### Table of lattice parameter a, density, elastic constant C12 and longitudinal speed of sound for crystals of the Cu3Au type

Listed here are 18 crystals of the Cu3Au type and their lattice parameter a, density, elastic constant C12 and longitudinal speed of sound, each value calculated by UPET 0.3.1 with PET-OMat-S.

| crystal | a (Å) | density (g/cm³) | C12 (GPa) | longitudinal speed of sound (km/s) |
|---|---|---|---|---|
| ScNi3 | 3.70 | 7.238 | 117.41 | 5.70 |
| Al3Co | 3.79 | 4.275 | 93.61 | 7.09 |
| AgRu3 | 3.88 | 11.666 | 186.08 | 5.59 |
| NbRh3 | 3.90 | 11.256 | 176.30 | 6.12 |
| Li3Cu | 3.92 | 2.329 | 19.15 | 3.60 |
| MnPd3 | 3.92 | 10.316 | 123.78 | 4.45 |
| Pd3Pt | 3.94 | 13.933 | 165.57 | 4.16 |
| ScPt3 | 4.00 | 16.302 | 158.64 | 4.32 |
| ScPd3 | 4.01 | 9.401 | 122.79 | 4.72 |
| NiAu3 | 4.01 | 16.688 | 137.96 | 3.29 |
| ZrZn3 | 4.07 | 7.073 | 82.22 | 4.49 |
| ZrAl3 | 4.11 | 4.121 | 71.42 | 6.79 |
| Mg3Hg | 4.41 | 5.309 | 37.95 | 3.38 |
| Mg3Sn | 4.48 | 3.538 | 31.84 | 4.37 |
| Mg3In | 4.49 | 3.452 | 27.79 | 4.04 |
| YIn3 | 4.66 | 7.106 | 41.23 | 3.23 |
| YSn3 | 4.72 | 7.009 | 48.94 | 3.31 |
| ThBi3 | 4.98 | 11.570 | 53.96 | 2.61 |

A higher density generally goes with a higher elastic constant C12 here, though not in every case. Compare YIn3 and Al3Co. YIn3 has a higher density (7.106 g/cm³ vs 4.275 g/cm³), but its elastic constant C12 is lower: 41.23 GPa vs 93.61 GPa. Crystals that contain magnesium (3 of them) average 4.100 g/cm³ in density. The others average 9.352 g/cm³.